### Table of energy above the bulk and band gap for sheets that contain aluminium

Consider 12 sheets that contain aluminium. For each of them, energy above the bulk and band gap were calculated with r2SCAN+D3(BJ), using VASP, and the results are collected in the table.

| crystal | form | energy above the bulk (J/m²) | band gap (eV) |
|---|---|---|---|
| AlIn2Se3 | single layer | 0.25 | 2.44 |
| AlClO | 3 layers | 0.25 | 6.85 |
| AlHO2 | single layer | 1.07 | 5.00 |
| ScAlSe3 | single layer | 0.40 | 1.59 |
| AlTe | 2 layers | 0.24 | 2.02 |
| AlCl3 | 2 layers | 0.20 | 6.11 |
| MgAl2H8 | 3 layers | 0.41 | 5.28 |
| AlIn3Se4 | 4 layers | 0.37 | 1.70 |
| ScAlCl6 | 2 layers | 0.19 | 4.34 |
| Al8Te2Se3S3 | single layer | 0.24 | 1.70 |
| AlSe | 4 layers | 0.24 | 1.63 |
| Mg2Al2Se5 | single layer | 0.25 | 2.03 |

Reading down the column, AlClO has the largest band gap, 6.85 eV, and ScAlSe3 the smallest, 1.59 eV. Plotted against each other, band gap and energy above the bulk would show no clear trend in this table. Splitting the table helps. For the 3 crystals that contain chlorine, the mean band gap is 5.77 eV, and for the remaining ones it is 2.60 eV.